The table lists 10 point defects in crystals that contain gallium with their outward shift of the neighbours, defect formation energy and maximum shift of a host atom, calculated with PET-OMat-S in UPET 0.3.1.

| crystal | crystal structure | defect | mean outward shift of neighbours (Å) | defect formation energy (eV) | max. shift of a host atom (Å) |
|---|---|---|---|---|---|
| ZnGa2Te4 | I-4 | Te-on-Zn antisite, cell of 35 atoms | 0.366 | 2.269 | 0.48 |
| GaAl3N4 | P-43m | Al vacancy, cell of 31 atoms | 0.210 | 9.284 | 0.21 |
| AlGaIn4As2P4 | C222 | As-on-P antisite, cell of 24 atoms | 0.062 | 0.105 | 0.06 |
| Ga2In3Sb2P3 | R3m | P-on-Ga antisite (site 2 of 2), cell of 30 atoms | 0.004 | 1.878 | 0.20 |
| AlGa5As4P2 | R3 | Al-on-Ga antisite (next to 4 As), cell of 24 atoms | -0.005 | -0.294 | 0.01 |
| AlGa2InP4 | R3m | P vacancy (next to 3 Al and 1 Ga), cell of 31 atoms | -0.068 | 3.666 | 0.34 |
| RbGaSbH | P3m1 | Ga-on-Sb antisite, cell of 36 atoms | -0.071 | 1.381 | 0.18 |
| Al2Ga3InP3N3 | P31m | P vacancy (next to 1 Al and 3 Ga), cell of 35 atoms | -0.094 | 1.087 | 0.44 |
| Al3GaP4 | Cm | P vacancy (site 2 of 4), cell of 31 atoms | -0.113 | 3.673 | 0.15 |
| GaInAs2 | R3m | Ga vacancy (site 2 of 2), cell of 31 atoms | -0.153 | 2.844 | 0.45 |

The Te-on-Zn antisite in ZnGa2Te4 has the largest outward shift of the neighbours in the table, 0.366 Å, and the Ga vacancy in GaInAs2 the smallest, -0.153 Å. No clear link between outward shift of the neighbours and defect formation energy can be seen in these values.

All defects here carry no charge. Their energies assume that atoms are exchanged with the pure elements.